Table of density of states near the Fermi level and work function for films with (010) faces

Each row of the table is one of 13 films with (010) faces. The columns hold density of states near the Fermi level and work function. These were obtained from calculations with r2SCAN in GPAW. The crystal structures were relaxed beforehand with PBEsol.

```
crystal         crystal structure                     film  DOS within 0.2 eV of the Fermi level (states/eV per atom)  work function (eV)
Ba3Al2Si2(010)               Immm                    5.0 Å                                                       0.96               2.228
CsRb3Ba2(010)                   –  13 Å, Ba at the surface                                                       1.49               2.302
TiSi(010)                       –   8 Å, Ti at the surface                                                       0.74               3.553
HfTa2V2C5(010)               Immm                    8.8 Å                                                       0.35               3.591
HfTiV2S4(010)                   –  12 Å, Hf at the surface                                                       0.61               3.675
ZrTiSi2(010)               P2_1/m                    7.4 Å                                                       0.51               3.720
HfTiSi2(010)               Pmc2_1                   15.3 Å                                                       0.57               3.957
ZrHfSi2(010)               Pmc2_1                    5.2 Å                                                       0.92               3.999
PdBi2(010)                   C2/m                    8.5 Å                                                       0.47               4.265
CuAg2Sb(010)               Pmn2_1                   10.3 Å                                                       0.26               4.521
HfTiSi4(010)                 Amm2                    5.4 Å                                                       0.78               4.583
TaNb(010)                    Cmmm                   18.6 Å                                                       1.21               4.704
Pt2SiGe(010)               P2_1/m                    3.6 Å                                                       0.57               4.981
```

Knowing the density of states near the Fermi level of a crystal in this table says little about its work function. The density of states near the Fermi level ranges from 0.26 states/eV per atom for CuAg2Sb(010) to 1.49 states/eV per atom for CsRb3Ba2(010).